**Overview of electron–phonon coupling constant and mean nearest-neighbour distance for crystals of space group P6_3/mmc that contain copper**

Below are 8 crystals of space group P6_3/mmc that contain copper with their electron–phonon coupling constant and mean nearest-neighbour distance, as calculated in the unnamed code with r2SCAN. The mean atomic mass is simply derived from the formula, so it does not depend on the calculations.

\begin{tabular}{lrrr}
\hline
crystal & electron–phonon coupling λ & mean atomic mass (u) & mean nearest-neighbour distance (Å) \\
\hline
Cu3Au & 0.20 & 96.9 & 2.576 \\
Cu3Ir & 0.27 & 95.7 & 2.575 \\
InCu3 & 0.32 & 76.4 & 2.596 \\
Cu3Pd & 0.12 & 74.3 & 2.559 \\
Cu3Ge & 0.30 & 65.8 & 2.569 \\
Cu & 0.14 & 63.5 & 2.528 \\
NiCu3 & 0.12 & 62.3 & 2.496 \\
AlCu3 & 0.27 & 54.4 & 2.563 \\
\hline
\end{tabular}

On the whole, the electron–phonon coupling constant and the mean nearest-neighbour distance go up together: a larger electron–phonon coupling constant tends to come with a larger mean nearest-neighbour distance. Cu3Ge and Cu3Au do not follow this. The electron–phonon coupling constant of Cu3Ge is larger (0.30 versus 0.20), but its mean nearest-neighbour distance of 2.569 Å is smaller than the 2.576 Å of Cu3Au.